### Calculated layer spacing, mean nearest-neighbour distance and minimum direct gap of sheets that contain iodine

Each row of the table below is one of 9 sheets that contain iodine. The columns give the layer spacing, mean nearest-neighbour distance and minimum direct gap, which we calculated with rev-vdW-DF2 in VASP 6.6.1.

| crystal | form | layer spacing (Å) | mean nearest-neighbour distance (Å) | minimum direct gap (eV) |
|---|---|---|---|---|
| CdI2 | 2 layers | 6.8779 | 3.011 | 2.4 |
| Ag2IBr | 3 layers | 7.0677 | 2.784 | 0.8 |
| LuTlPI | parallel, Tl over I | 9.2743 | 2.861 | 2.0 |
| TlI | 3 layers | 6.4590 | 3.313 | 2.2 |
| In2IBr | 2 layers | 6.2224 | 3.126 | 1.6 |
| ZrI2 | 2 layers | 7.4842 | 2.933 | 0.4 |
| TlAuI4 | 2 layers | 6.4697 | 2.809 | 0.4 |
| Tl2ICl | 3 layers | 6.2304 | 3.138 | 1.4 |
| InI | 2 layers | 6.3529 | 3.237 | 1.8 |

Looking down the layer spacing column, we found the largest value for LuTlPI (9.2743 Å) and the smallest for In2IBr (6.2224 Å). When we sorted the crystals by layer spacing, the mean nearest-neighbour distance mostly went the other way: where the layer spacing was larger, the mean nearest-neighbour distance was usually smaller. The trend breaks for TlI and In2IBr. Although the layer spacing of TlI is larger (6.4590 Å, compared with 6.2224 Å for In2IBr), the mean nearest-neighbour distance of TlI is larger (3.313 Å, compared with 3.126 Å).